## Calculated ionisation energy and mean nearest-neighbour distance for films that contain zinc

The table below lists the ionisation energy and mean nearest-neighbour distance of 10 films that contain zinc, calculated with PBEsol in Quantum ESPRESSO.

| crystal | crystal structure | film | ionisation energy (eV) | mean nearest-neighbour distance (Å) |
|---|---|---|---|---|
| ZnCoSO(11-20) | P3m1 | 3.4 Å | 5.0 | 1.9382 |
| Zn5Te4Se(100) | I-4 | 9.5 Å | 5.3 | 2.4901 |
| ZnGeN2(11-20) | R3m | 9.5 Å | 5.4 | 1.8475 |
| ScZnInO4(11-20) | R3m | 5.1 Å | 5.4 | 1.9586 |
| ZnCdHgSe3(11-20) | P3m1 | 10.5 Å | 5.5 | 2.5131 |
| MgZn2CdO4(010) | Amm2 | 7.9 Å | 5.6 | 1.9083 |
| MgZn2O3(11-20) | P3m1 | 4.8 Å | 5.7 | 1.8878 |
| MgZnO2(11-20) | P3m1 | 6.5 Å | 5.8 | 1.9078 |
| Zn2Cd3S5(010) | Cm | 4.0 Å | 6.0 | 2.3251 |
| CdZnS2(11-20) | P3m1 | 3.9 Å | 6.3 | 2.2953 |

No clear trend links the mean nearest-neighbour distance to the ionisation energy in these results. The ionisation energy ranges from 5.0 eV for ZnCoSO(11-20) to 6.3 eV for CdZnS2(11-20).